Density of states near the Fermi level and mean nearest-neighbour distance of crystals of four elements

Below, 13 crystals of four elements are listed together with their density of states near the Fermi level and mean nearest-neighbour distance. All values were computed in the unnamed plane-wave code with r2SCAN.

```
crystal             DOS within 0.2 eV of the Fermi level (states/eV per atom)  mean nearest-neighbour distance (Å)
TaAlCN (P3m1)                                                            0.44                               1.9900
HfMo2SiC4 (P3m1)                                                         0.20                               2.0055
TiNbVN3 (I4mm)                                                           0.59                               2.0641
Ca2TiNbO6 (P4/mmm)                                                       0.19                               2.0942
MnTlCuN2 (P-4m2)                                                         0.35                               2.1686
TiTaNb2C2 (P3m1)                                                         0.61                               2.1754
TaSi2Ge2C (P3m1)                                                         0.31                               2.1845
TiTaNbC3 (Imm2)                                                          0.30                               2.1953
HfWSiC (Pmmm)                                                            0.51                               2.3950
Al3NiCuRh (Amm2)                                                         0.34                               2.4496
MgAu2Sn2Pb (R3m)                                                         0.41                               2.8060
Cs2AgPBr6 (P4/mmm)                                                       0.15                               2.8513
La2GaNiSb4 (P-4m2)                                                       0.36                               2.9597
```

Neither a rising nor a falling trend of the density of states near the Fermi level with the mean nearest-neighbour distance can be identified in these data.